## Results for shear modulus and volume per atom of crystals of the CsCl type

Calculated values of the shear modulus and volume per atom are given below for 16 crystals of the CsCl type. They were obtained with r2SCAN, using GPAW.

| crystal | shear modulus (GPa) | volume per atom (Å³) |
|---|---|---|
| SrHg | 17.52 | 31.5 |
| YCd | 32.23 | 26.0 |
| CsBr | 9.44 | 40.5 |
| YAg | 30.82 | 23.8 |
| LaAg | 19.09 | 27.8 |
| AlRh | 100.78 | 13.4 |
| AuPt | 29.46 | 16.6 |
| TaNb | 49.87 | 18.1 |
| TaFe | 82.85 | 14.5 |
| HfZn | 53.56 | 17.7 |
| ScCo | 68.94 | 14.9 |
| KNa | 2.12 | 54.9 |
| ScCd | 37.09 | 21.8 |
| RbAu | 9.18 | 34.5 |
| TiRu | 117.68 | 14.5 |
| ZnCu | 38.68 | 12.5 |

A tendency is seen for the shear modulus to decrease as the volume per atom increases: crystals with a larger volume per atom mostly show a lower shear modulus. An exception is provided by ScCo and ZnCu. The volume per atom is larger for ScCo, at 14.9 Å³ compared with 12.5 Å³, yet the shear modulus of ScCo is higher, at 68.94 GPa compared with 38.68 GPa. Among the crystals listed, TiRu has the highest shear modulus, at 117.68 GPa, whereas the lowest shear modulus, 2.12 GPa, belongs to KNa.